The following table gives calculated values of bulk modulus and volume per atom for 6 crystals of four elements. The calculations were carried out in CP2K at the PBEsol level.

```
crystal     structure  bulk modulus (GPa)  volume per atom (Å³)
CsKIBr           P4mm                9.85                 47.50
K2InAgBr6       Fm-3m               28.49                 32.21
SnPb3TeSe3         Cm               42.49                 30.36
CdPbTeSe          R3m               53.54                 28.53
NiPdSiGe         Pmm2              153.99                 13.73
Ba2ZrTiO6       Fm-3m              169.01                 13.77
```

At the upper end of the volume per atom values stands CsKIBr with 47.50 Å³, and at the lower end stands NiPdSiGe with 13.73 Å³. As a rule, though not without exceptions, the crystals with a larger volume per atom are those with a lower bulk modulus. An exception to the trend appears when Ba2ZrTiO6 is compared with NiPdSiGe. The volume per atom of Ba2ZrTiO6, 13.77 Å³, is larger than that of NiPdSiGe, 13.73 Å³, and still its bulk modulus is higher, 169.01 GPa against 153.99 GPa.